# Calculated formation energy, mean nearest-neighbour distance and minimum optical phonon frequency for crystals of space group P-3m1 that contain molybdenum

For 6 crystals of space group P-3m1 that contain molybdenum, the formation energy, mean nearest-neighbour distance and minimum optical phonon frequency were calculated with r2SCAN using the unnamed plane-wave code, and the results are collected in the table below.

\begin{tabular}{lrrr}
\hline
crystal & formation energy (eV/atom) & mean nearest-neighbour distance (Å) & min. optical phonon at Γ (cm⁻¹) \\
\hline
WMo2 & -0.0038 & 2.7314 & 182 \\
Nb2Mo & -0.0746 & 2.7753 & 172 \\
TaMo2 & -0.1150 & 2.7480 & 166 \\
W2Mo & -0.0003 & 2.7371 & 164 \\
TaMoC2 & -0.1371 & 2.2298 & 141 \\
TaMo2C2N & -0.2836 & 2.1681 & 70 \\
\hline
\end{tabular}

The minimum optical phonon frequency ranges from 70 cm⁻¹ for TaMo2C2N up to 182 cm⁻¹ for WMo2. As a rule, though not without exceptions, the crystals with a higher minimum optical phonon frequency are also those with a larger mean nearest-neighbour distance. WMo2 and TaMo2 illustrate an exception: the minimum optical phonon frequency of WMo2 (182 cm⁻¹) is higher than that of TaMo2 (166 cm⁻¹), but the mean nearest-neighbour distance of WMo2 (2.7314 Å) is smaller than that of TaMo2 (2.7480 Å). If the table is divided according to whether the crystals contain tantalum, the 3 that do have a mean minimum optical phonon frequency of 126 cm⁻¹ and the rest 173 cm⁻¹.